Here we compare 12 crystals of space group R-3m by their mean nearest-neighbour distance, elastic constant C13 and elastic constant C44. Every value comes from an LDA calculation in GPAW 26.7.0.

```
crystal	mean nearest-neighbour distance (Å)	C13 (GPa)	C44 (GPa)
ScAlN2	2.09	105.0	154.5
NaInF4	2.14	48.0	37.4
KYS2	2.81	30.8	33.9
LiYS2	2.66	29.1	26.9
Si3Sn	2.42	39.6	42.5
LiAlTe2	2.81	18.9	25.5
AlCuO2	1.85	108.2	39.9
SiGe	2.38	38.3	52.1
InCuO2	1.90	123.0	17.9
LiYTe2	2.97	23.3	20.8
KLaO2	2.52	40.0	28.8
Si3C	1.90	64.0	9.2
```

The mean nearest-neighbour distance ranges from 1.85 Å for AlCuO2 up to 2.97 Å for LiYTe2. Crystals with a higher elastic constant C13 mostly have a smaller mean nearest-neighbour distance. The trend does not hold for KLaO2 and SiGe. The elastic constant C13 of KLaO2 (40.0 GPa) exceeds that of SiGe (38.3 GPa), while the mean nearest-neighbour distance of KLaO2 (2.52 Å) is larger than the 2.38 Å of SiGe.